Calculated elastic constant C33, transverse speed of sound and maximum zone-centre phonon frequency without LO shift of crystals of space group P-3m1

For 11 crystals of space group P-3m1, the elastic constant C33, transverse speed of sound and maximum zone-centre phonon frequency without LO shift were calculated with MACE-MPA-0 using MACE, and the results are collected below.

| crystal | C33 (GPa) | transverse speed of sound (km/s) | max. phonon at Γ, no LO shift (cm⁻¹) |
|---|---|---|---|
| ScAl2BiO6 | 289 | 3.515 | 765.82 |
| In2Ni3Au | 242 | 1.821 | 178.75 |
| Sr3HfTi2O9 | 282 | 4.149 | 826.72 |
| SnPb2Se3 | 60 | 1.702 | 161.62 |
| Sc2O3 | 197 | 3.252 | 532.12 |
| Hf3Nb2SiN6 | 397 | 2.986 | 510.19 |
| WMoN2 | 938 | 4.153 | 632.48 |
| Ta3Nb3C2S4 | 278 | 2.137 | 571.44 |
| TiTa2Ru3 | 288 | 1.439 | 209.76 |
| Ni4Ag2Au3Sn3 | 117 | 1.196 | 177.44 |
| TiMo3N4 | 795 | 4.703 | 588.80 |

Across the table, a higher elastic constant C33 and a higher transverse speed of sound generally occur together. Compared with Sc2O3, TiTa2Ru3 has a higher elastic constant C33 (288 GPa versus 197 GPa) and yet a lower transverse speed of sound (1.439 km/s versus 3.252 km/s). The elastic constant C33 is highest for WMoN2, at 938 GPa, and lowest for SnPb2Se3, at 60 GPa.